**Table of formation energy and density for crystals that contain nitrogen**

For 13 crystals that contain nitrogen, the table gives the formation energy and density as calculated with SevenNet-l3i5 in SevenNet. Unlike the other columns, the mean atomic mass is taken from the formula, not from the calculations. The calculations say nothing about whether each of these crystals can be made. Some of them have so far existed only on paper.

| crystal | structure | formation energy (eV/atom) | density (g/cm³) | mean atomic mass (u) |
|---|---|---|---|---|
| Y3AlInN5 | Imm2 | −1.063 | 5.9 | 48 |
| GaIn5N6 | Cm | −0.017 | 6.6 | 61 |
| Y2InN3 | Immm | −1.054 | 6.5 | 56 |
| YAlN2 | I4_1/amd | −1.244 | 5.0 | 36 |
| HfTiN | P-42_1m | −1.280 | 9.5 | 80 |
| NbRuN2 | P-6 | −0.337 | 8.2 | 55 |
| Zr6CN5 | C2/m | −1.605 | 7.0 | 52 |
| GaInB2N4 | Pm | −0.240 | 5.8 | 33 |
| Ga4N | Pm-3m | 0.273 | 6.4 | 59 |
| LaTiNO2 | I2_12_12_1 | −2.728 | 6.2 | 47 |
| AlGaIn2N4 | Pm | −0.385 | 5.9 | 48 |
| ZrHfNb2MoN5 | Imm2 | −1.125 | 9.1 | 62 |
| Y2ScAlInN5 | Imm2 | −1.128 | 5.7 | 43 |

No crystal here exceeds HfTiN in density, and none falls below YAlN2. In most cases, where the density is higher, the mean atomic mass is higher too. Zr6CN5 and Ga4N depart from this pattern. The density is higher for Zr6CN5 (7.0 g/cm³) than for Ga4N (6.4 g/cm³), yet the mean atomic mass of Zr6CN5, at 52 u, is lower than the 59 u found for Ga4N. Although the atoms of Ga4N are heavier, it is the less dense of the two because they take up more room: 15.264 Å³ per atom against 12.460 Å³ for Zr6CN5. The comparison of NbRuN2 with GaIn5N6 gives one more exception. The density is higher for NbRuN2 (8.2 g/cm³) than for GaIn5N6 (6.6 g/cm³), whereas NbRuN2's mean atomic mass of 55 u is lower than the 61 u found for GaIn5N6. The lower density of GaIn5N6 despite its heavier atoms follows from its volume per atom, 15.339 Å³, compared with 11.279 Å³ for NbRuN2.